Results for crystals of space group R3m, volume per atom and maximum zone-centre phonon frequency without LO shift

This table covers 15 crystals of space group R3m. For each, the volume per atom and maximum zone-centre phonon frequency without LO shift were computed with PBE+D3(BJ). VASP was used.

| crystal | volume per atom (Å³) | max. phonon at Γ, no LO shift (cm⁻¹) |
|---|---|---|
| AgBiSbI | 30.17 | 152 |
| BiSbTe3 | 32.53 | 159 |
| CdPbTe2 | 37.58 | 170 |
| AgBiAsI | 27.52 | 176 |
| Hg2AsI | 33.98 | 189 |
| SbAsSe3 | 24.19 | 226 |
| ScBiTeSe2 | 27.24 | 247 |
| AgBiPI | 26.02 | 249 |
| ScAsTe2Se | 25.55 | 255 |
| BiSbS3 | 24.52 | 274 |
| Mg2SbBr | 31.53 | 297 |
| VSbC2 | 15.97 | 710 |
| VBiC2 | 16.48 | 712 |
| TaBiC2 | 18.52 | 731 |
| BaSiN2 | 15.72 | 1026 |

On the whole, the volume per atom is smaller in crystals whose maximum zone-centre phonon frequency without LO shift is higher. The trend is not without exceptions. One exception is Mg2SbBr compared with SbAsSe3: Mg2SbBr has the higher maximum zone-centre phonon frequency without LO shift of the two (297 cm⁻¹ against 226 cm⁻¹), yet its volume per atom is larger (31.53 Å³ against 24.19 Å³). Down one group, with all else kept, the maximum zone-centre phonon frequency without LO shift falls step by step: AgBiPI 249 cm⁻¹, AgBiAsI 176 cm⁻¹, AgBiSbI 152 cm⁻¹. At the top of the range in maximum zone-centre phonon frequency without LO shift stands BaSiN2, with 1026 cm⁻¹. At the bottom stands AgBiSbI, with 152 cm⁻¹.